Calculations with PBEsol, carried out in SIESTA, provide the band gap, mean nearest-neighbour distance and lattice parameter b of the 17 crystals of space group Pm that contain phosphorus listed in the table below.

| crystal | band gap (eV) | mean nearest-neighbour distance (Å) | b (Å) |
|---|---|---|---|
| Ta3NbP4 | 0.00 | 2.4813 | 3.2973 |
| Si5GeP8 | 0.00 | 2.2559 | 3.6089 |
| Al3P2N | 0.44 | 2.1035 | 3.6159 |
| SiGe5P8 | 0.00 | 2.3337 | 3.7607 |
| Al3GaP4 | 1.51 | 2.3703 | 3.8688 |
| GaAlP2 | 1.47 | 2.3731 | 3.8803 |
| ScAl4Ga2InP8 | 1.04 | 2.3925 | 3.9317 |
| AlGaIn5BP8 | 0.48 | 2.3436 | 3.9715 |
| In3P2N | 0.00 | 2.3363 | 3.9725 |
| AlGa4In3P8 | 1.14 | 2.4105 | 3.9832 |
| AlGaIn2P4 | 1.15 | 2.4149 | 4.0014 |
| Ga2In2AsP3 | 0.24 | 2.4459 | 4.0633 |
| GaIn3P4 | 0.66 | 2.4635 | 4.0822 |
| In5BSbAs4P | 0.00 | 2.4700 | 4.1649 |
| AlIn3As3P | 0.41 | 2.5174 | 4.2128 |
| In6SbAsP4 | 0.00 | 2.5960 | 4.2769 |
| GaIn5SbAs4P | 0.00 | 2.5968 | 4.2961 |

On the whole, the mean nearest-neighbour distance is larger where the lattice parameter b is larger. Compared with Ta3NbP4, In3P2N has the larger lattice parameter b (3.9725 Å against 3.2973 Å) and nevertheless the smaller mean nearest-neighbour distance (2.3363 Å against 2.4813 Å), contrary to the tendency.

As is common for PBEsol, the calculated band gaps are typically smaller than the measured values.